Screening of films that contain arsenic: electron affinity, ionisation energy and band gap

This table reports calculated electron affinity, ionisation energy and band gap for 14 films that contain arsenic. All values come from PBEsol calculations performed in GPAW. Prior to these calculations, all structures were relaxed with r2SCAN.

```
crystal            crystal structure    film  electron affinity (eV)  ionisation energy (eV)  band gap (eV)
TiRhAs(110)             half-Heusler   8.2 Å                     4.1                     4.2           0.15
GaIn2SbAs2(010)                 Imm2  12.9 Å                     4.0                     4.5           0.56
Ga2In2SbAs3(010)                  Cm  10.6 Å                     4.1                     4.7           0.65
AlGa2Sb2As(11-20)               P3m1   6.4 Å                     4.6                     4.8           0.19
Ga4Sb3As(010)                     Cm   4.3 Å                     3.7                     4.8           1.15
Al2GaSb2As(010)                 Imm2   6.4 Å                     4.7                     4.9           0.17
Ga6As5P(010)                      Cm  17.9 Å                     4.0                     4.9           0.89
Ga3In2As5(010)                    Cm   8.2 Å                     3.8                     4.9           1.08
Ga2AsN(11-20)                   P3m1   7.1 Å                     4.3                     5.0           0.66
In2AsN(100)                   Pmn2_1   7.8 Å                     4.3                     5.1           0.78
Ga2InAs2P(100)                  Imm2   6.1 Å                     4.7                     5.1           0.47
GaInAs2(11-20)                  P3m1   4.1 Å                     3.6                     5.3           1.75
Al2Ga2AsP3(010)                   Cm   5.9 Å                     5.0                     5.4           0.42
Al2GaAsP2(010)                  Imm2   3.9 Å                     3.5                     5.6           2.08
```

In the majority of cases, the crystals of larger electron affinity are those of smaller band gap. An exception is Ga2InAs2P(100). Its electron affinity (4.7 eV) is larger than that of TiRhAs(110) (4.1 eV), yet its band gap, 0.47 eV, is larger than the 0.15 eV of TiRhAs(110). The largest band gap in the table belongs to Al2GaAsP2(010), with 2.08 eV. At the other end of the range lies TiRhAs(110), with 0.15 eV.